# A computational survey of distance to the site's neighbours and maximum gap near the Fermi level in point defects in crystals that contain oxygen

Calculated values of the distance to the site's neighbours and maximum gap near the Fermi level are presented for 11 point defects in crystals that contain oxygen. The calculations were carried out with the unnamed code at the PBE+D3(BJ) level.

```
crystal    crystal structure                      defect  mean distance to neighbours (Å)  max. gap near the Fermi level (eV)
AsPO4                   Pnma  Ge-doped, cell of 48 atoms                             1.77                                 4.4
ZnSn3O4                 I4mm  Al-doped, cell of 32 atoms                             1.82                                 1.2
CrO3                    Ama2  Nb-doped, cell of 32 atoms                             1.87                                 1.3
NbI2O                     C2                    12.5% Ta                             1.94                                 0.7
V2O5                    Pmmn                    12.5% Sn                             2.05                                 0.5
MgZnH4O4                C2/m  Ga-doped, cell of 40 atoms                             2.06                                 2.3
SnO                   Pmn2_1   N-doped, cell of 32 atoms                             2.13                                 1.1
CdSn2O3                 C2/m   N-doped, cell of 36 atoms                             2.17                                 0.6
MgSnO2                    Cm   N-doped, cell of 32 atoms                             2.18                                 1.3
Bi2SO5                  Aem2  Sn-doped, cell of 32 atoms                             2.56                                 1.4
Te6Br2O11               Cmcm  Cl-doped, cell of 38 atoms                             3.50                                 2.8
```

Of the crystals considered, Ge-doped AsPO4 has the largest maximum gap near the Fermi level, at 4.4 eV, whereas V2O5 with 12.5% Sn has the smallest, at 0.5 eV. Within this set, the distance to the site's neighbours shows no evident dependence on the maximum gap near the Fermi level.